**The band gap, ionisation energy and electron affinity of films that contain silicon from calculation**

The table lists the band gap, ionisation energy and electron affinity of 6 films that contain silicon, calculated with BLYP in VASP 6.6.1. The crystal structures had been relaxed beforehand with PBE.

| crystal | crystal structure | film | band gap (eV) | ionisation energy (eV) | electron affinity (eV) |
|---|---|---|---|---|---|
| Si2C(100) | Imm2 | 9.7 Å | 0.600 | 5.126 | 4.53 |
| Si2Ge(001) | C2/c | 16.2 Å, H-capped | 0.766 | 4.292 | 3.53 |
| SiGe5(11-20) | P3m1 | 8.1 Å, H-capped | 1.017 | 4.355 | 3.34 |
| SiGe(010) | Cm | 4.0 Å, H-capped | 2.128 | 4.855 | 2.73 |
| SiO2(100) | P4_12_12 | 12.7 Å | 2.342 | 6.793 | 4.45 |
| SiC(10-10) | P6_3mc | 10.7 Å, H-capped | 2.859 | 4.845 | 1.99 |

The band gap ranges from 0.600 eV for Si2C(100) to 2.859 eV for SiC(10-10). Crystals with a larger band gap tend to have a smaller electron affinity. Compared with SiGe5(11-20), SiO2(100) has a larger band gap (2.342 eV against 1.017 eV) but a larger electron affinity (4.45 eV against 3.34 eV), contrary to the trend.